For this exercise we take 8 indium-doped crystals that contain oxygen and tabulate their change in volume per atom, distance to the site's neighbours and maximum gap near the Fermi level, values that were calculated with PBE using VASP 6.6.1.

| crystal | crystal structure | defect | change in volume (%) | mean distance to neighbours (Å) | max. gap near the Fermi level (eV) |
|---|---|---|---|---|---|
| SiGeO4 | Cmmm | In-doped, +1.6% biaxial strain in the (001) plane, cell of 24 atoms | 2.7 | 2.08 | 2.5 |
| ZnAl4CdO8 | F-43m | In-doped, cell of 56 atoms | 0.6 | 2.06 | 2.9 |
| MgZnO2 | R-3m | In-doped, cell of 28 atoms | 4.3 | 2.24 | 2.0 |
| Al2O3 | R-3c | In-doped, cell of 40 atoms | 3.1 | 2.13 | 5.0 |
| WMoPb2O8 | I-4 | In-doped, cell of 24 atoms | -1.8 | 2.63 | 1.4 |
| LiMg6GaO8 | P4/mmm | In-doped, cell of 32 atoms | 4.8 | 2.20 | 1.7 |
| BaTiO3 | R3m | In-doped, cell of 35 atoms | 1.7 | 2.17 | 2.7 |
| Mg2ZnO3 | Immm | In-doped, cell of 30 atoms | 4.3 | 2.24 | 2.2 |

Of all the crystals in the table, In-doped WMoPb2O8 has the largest distance to the site's neighbours, 2.63 Å, and In-doped ZnAl4CdO8 the smallest, 2.06 Å. Broadly speaking, the crystals with a larger maximum gap near the Fermi level are those with a smaller distance to the site's neighbours, though the link is a tendency rather than a rule. A case that runs against it is In-doped Mg2ZnO3, whose maximum gap near the Fermi level of 2.2 eV exceeds the 1.7 eV of In-doped LiMg6GaO8, while its distance to the site's neighbours of 2.24 Å is larger than the value for In-doped LiMg6GaO8, 2.20 Å.